# Calculated mean nearest-neighbour distance, surface energy and work function of films that contain hafnium

The table lists the mean nearest-neighbour distance, surface energy and work function of 18 films that contain hafnium, all calculated with PBEsol in the unnamed plane-wave code.

| crystal | crystal structure | film | mean nearest-neighbour distance (Å) | surface energy (J/m²) | work function (eV) |
|---|---|---|---|---|---|
| HfVN2(11-20) | P-6m2 | 7.1 Å | 1.9919 | 1.67 | 2.9 |
| Zr2HfN3(010) | Immm | 4.5 Å | 2.2156 | 1.68 | 2.7 |
| HfTi4N4(001) | I4/m | 4.2 Å | 2.0662 | 1.68 | 2.8 |
| ZrHfN2(110) | P4/mmm | 4.5 Å | 2.1977 | 1.71 | 2.8 |
| HfNiSi2(100) | Pmn2_1 | 3.8 Å | 2.3855 | 1.71 | 4.5 |
| HfTiGe2(010) | P2_1/m | 9.5 Å | 2.5755 | 1.72 | 3.8 |
| Hf2TiC3(110) | I4/mmm | 9.1 Å | 2.1882 | 1.87 | 4.2 |
| ZrHfSi2(010) | P2_1/m | 3.8 Å | 2.5558 | 2.15 | 4.0 |
| ZrHfN(100) | Cmmm | 15.0 Å | 2.2105 | 2.33 | 3.6 |
| HfCoNiSi2(010) | C2/m | 3.7 Å | 2.2921 | 2.41 | 4.7 |
| HfPtSi(110) | Pnma | 10.0 Å | 2.4940 | 2.42 | 4.2 |
| HfTiMo2Si4(100) | C2/m | 18.8 Å | 2.4846 | 2.46 | 4.0 |
| Hf2CO(10-10) | R-3m | 4.7 Å | 2.1159 | 2.57 | 3.9 |
| HfCr2(10-10) | P6_3/mmc | 13.0 Å | 2.5244 | 2.92 | 3.8 |
| HfTi2NbN4(010) | C2/m | 4.6 Å | 2.0756 | 2.97 | 3.5 |
| ZrHfTiN3(11-20) | P3m1 | 4.7 Å | 2.1273 | 3.02 | 3.3 |
| ZrHfC2(11-20) | P-6m2 | 10.0 Å | 2.2426 | 3.64 | 3.6 |
| ZrHf4C5(100) | C2/m | 9.4 Å | 2.1861 | 4.24 | 3.8 |

Across this set, the surface energy does not follow the work function in any clear way. The 4 crystals that contain carbon have a mean surface energy of 3.08 J/m², the others one of 2.20 J/m².